## Electron affinity and band gap of films with (100) faces

Here are 14 films with (100) faces, each with its electron affinity and band gap as calculated with LDA in SIESTA. The structures come from an earlier relaxation with r2SCAN.

| crystal | crystal structure | film | electron affinity (eV) | band gap (eV) |
|---|---|---|---|---|
| Sr2HfSnO6(100) | I4/m | 5.7 Å | 2.4 | 3.0 |
| KNa2AsO4(100) | I-42m | 5.7 Å | 2.6 | 3.3 |
| MgZn4S5(100) | Imm2 | 3.8 Å | 3.2 | 3.3 |
| ZrO2(100) | C2/m | 12.6 Å | 3.2 | 4.1 |
| CsAg3S2(100) | C2/m | 7.3 Å | 3.3 | 0.9 |
| ZnSiN2(100) | Pna2_1 | 7.9 Å | 3.5 | 2.2 |
| TaAlO4(100) | C2/m | 5.8 Å | 3.7 | 4.1 |
| Al2GaInN4(100) | I-4 | 4.5 Å | 3.8 | 0.9 |
| Ga2InSb3(100) | I-4m2 | 4.4 Å | 4.0 | 0.8 |
| IrSnSe(100) | P2_1/c | 11.8 Å | 4.2 | 0.2 |
| Ga2SeS(100) | Pmn2_1 | 9.3 Å | 4.3 | 1.1 |
| CuAsS(100) | Pnma | 5.6 Å | 4.4 | 0.4 |
| Cd5Se2S3(100) | I-4m2 | 8.4 Å | 4.5 | 1.5 |
| Na3BiO4(100) | I-42m | 10.5 Å | 5.0 | 0.8 |

The range of electron affinity runs from 2.4 eV for Sr2HfSnO6(100) up to 5.0 eV for Na3BiO4(100). Where the electron affinity is larger, the band gap is usually smaller. The tendency does not hold for Cd5Se2S3(100) and Ga2InSb3(100). With 4.5 eV, Cd5Se2S3(100) has a larger electron affinity than Ga2InSb3(100) (4.0 eV), while its band gap, 1.5 eV, is larger than that of Ga2InSb3(100) (0.8 eV). The mean electron affinity is 4.3 eV among the 3 crystals that contain selenium and 3.6 eV among the others.